Below are 12 crystals that contain strontium with their volume per atom, formation energy and density. The values come from calculations with PET-OMat-S, run in UPET. The mean atomic mass is fixed by the formula. It is not an output of the calculations.

| crystal | volume per atom (Å³) | formation energy (eV/atom) | mean atomic mass (u) | density (g/cm³) |
|---|---|---|---|---|
| KSrAl2Au2 (Cm) | 25.163 | -0.3548 | 96 | 6.320 |
| SrGa2In2 (Imm2) | 26.209 | -0.3270 | 91 | 5.787 |
| Ba3Sr3Ge2S2 (P-4m2) | 38.942 | -0.8378 | 88 | 3.770 |
| SrCaSn (Pnma) | 35.337 | -0.6816 | 82 | 3.860 |
| Sr2CaMgCu4Sb4 (C2/m) | 23.784 | -0.5383 | 82 | 5.707 |
| SrCa2AsBr3 (P4/mmm) | 32.177 | -1.8736 | 69 | 3.556 |
| SrCaGe (Pnma) | 30.996 | -0.6086 | 67 | 3.577 |
| SrCa2As2 (P-3m1) | 31.074 | -1.1669 | 64 | 3.395 |
| SrZrSi2 (Amm2) | 23.044 | -0.4322 | 59 | 4.234 |
| SrAlCdSi2 (P3m1) | 24.457 | -0.1183 | 57 | 3.845 |
| NaSrP (P4/nmm) | 33.255 | -0.6420 | 47 | 2.357 |
| SrCaH4 (Pmn2_1) | 13.415 | -0.5592 | 22 | 2.717 |

Where the volume per atom is larger, the formation energy is mostly lower. SrGa2In2 and SrCaH4 go against this. The volume per atom of SrGa2In2 is larger, 26.209 Å³ against 13.415 Å³. Yet its formation energy is higher, -0.3270 eV/atom against -0.5592 eV/atom. The volume per atom ranges from 13.415 Å³ for SrCaH4 to 38.942 Å³ for Ba3Sr3Ge2S2.